For 11 films that contain nickel, the table gives the surface energy and mean nearest-neighbour distance as we calculate them with MACE-MPA-0, using MACE.

```
crystal         crystal structure    film  surface energy (J/m²)  mean nearest-neighbour distance (Å)
Zr2Ni(101)                 I4/mcm   6.0 Å                  1.707                                2.635
Al5NiAg2(110)                Pmm2   9.3 Å                  0.647                                2.613
NiRuMo(001)                  C2/m  12.0 Å                  2.920                                2.566
NiSb2(010)                   Pnnm   6.3 Å                  0.599                                2.524
Ni2Mo(110)                   Immm   4.2 Å                  1.976                                2.495
NiRu(11-20)                  R-3m   5.2 Å                  2.481                                2.476
VNi2(010)                    Immm   7.0 Å                  2.880                                2.457
TiNi3(111)             Cu3Au type   4.1 Å                  1.758                                2.441
CoNiPd(11-20)                P3m1   6.5 Å                  1.798                                2.430
Ga2Ni3Sb2(110)               C2/m   7.3 Å                  0.911                                2.402
Ni2SiGe(001)               P2_1/m  11.3 Å                  1.304                                2.318
```

Sorting by surface energy leaves the mean nearest-neighbour distance without a clear pattern. Ni2SiGe(001) gives the smallest mean nearest-neighbour distance we find in this table, 2.318 Å, while Zr2Ni(101) gives the largest mean nearest-neighbour distance, 2.635 Å.